# Mean nearest-neighbour distance, ionisation energy and band gap across films with (110) faces that contain germanium

Using the unnamed code with r2SCAN, we computed the mean nearest-neighbour distance, ionisation energy and band gap of 9 films with (110) faces that contain germanium. The table summarizes the results.

```
crystal        crystal structure    film  mean nearest-neighbour distance (Å)  ionisation energy (eV)  band gap (eV)
GeO2(110)                 rutile  15.7 Å                                1.851                     8.1          2.196
In2Ge2O7(110)               C2/m   5.2 Å                                1.816                     7.8          2.352
Ca2Ge3O8(110)               C2/m  10.3 Å                                1.877                     6.9          3.730
Ga2GeTe(110)               I-42d   4.2 Å                                2.481                     5.3          1.390
TiPtGe(110)         half-Heusler   4.2 Å                                2.456                     4.3          0.234
TiNiGe(110)         half-Heusler  11.9 Å                                2.384                     4.3          0.285
HfNiGe(110)         half-Heusler   8.2 Å                                2.442                     4.2          0.176
Mg2Ge(110)          antifluorite  11.2 Å                                2.721                     4.0          0.479
CaMgGe(110)         half-Heusler   9.6 Å                                2.823                     3.7          0.987
```

On the whole, entries whose ionisation energy is higher also show a larger band gap. TiPtGe(110) runs against this trend: its ionisation energy is higher than that of CaMgGe(110) (4.3 eV against 3.7 eV), yet its band gap, at 0.234 eV, is smaller than the 0.987 eV of CaMgGe(110). The largest band gap in the table belongs to Ca2Ge3O8(110) (3.730 eV), the smallest to HfNiGe(110) (0.176 eV). Taken as a group, the 3 crystals that contain oxygen have a mean band gap of 2.759 eV, while the others have one of 0.592 eV.